This table gives the formation energy, density and mean nearest-neighbour distance of 9 crystals that contain gallium. The figures were calculated, using SevenNet-0 within SevenNet 0.13.0. Unlike the other columns, the mean atomic mass is fixed by the formula and was not computed.

| crystal | formation energy (eV/atom) | density (g/cm³) | mean atomic mass (u) | mean nearest-neighbour distance (Å) |
|---|---|---|---|---|
| Ca2Ga2O5 (Ima2) | -2.42 | 4.4 | 33.29 | 1.993 |
| GaAl3N4 (P3m1) | -1.22 | 3.9 | 25.84 | 1.914 |
| Al3Ga2BN6 (Cm) | -0.97 | 4.3 | 26.27 | 1.801 |
| MgGa2Te2Se2 (C2) | -0.66 | 4.7 | 82.41 | 2.540 |
| Al2GaCo2 (P3m1) | -0.49 | 5.9 | 48.31 | 2.413 |
| AlGa2SbAs2 (P3m1) | -0.31 | 4.7 | 73.01 | 2.509 |
| GaInN2 (Pmc2_1) | -0.19 | 6.4 | 53.14 | 2.025 |
| GaInSbAs (Pmn2_1) | -0.19 | 5.4 | 95.31 | 2.602 |
| Al3Ga5Sb3As2N3 (P3m1) | -0.11 | 5.0 | 61.67 | 2.228 |

For the density, the extremes are GaInN2 (6.4 g/cm³) and GaAl3N4 (3.9 g/cm³), the former being the highest and the latter the lowest. The formation energy and the density tend to rise together: a higher formation energy mostly goes with a higher density. Compare Al3Ga5Sb3As2N3 with Al2GaCo2. The formation energy is -0.11 eV/atom for Al3Ga5Sb3As2N3 and -0.49 eV/atom for Al2GaCo2, so Al3Ga5Sb3As2N3 has the higher formation energy, but its density is lower: 5.0 g/cm³ against 5.9 g/cm³.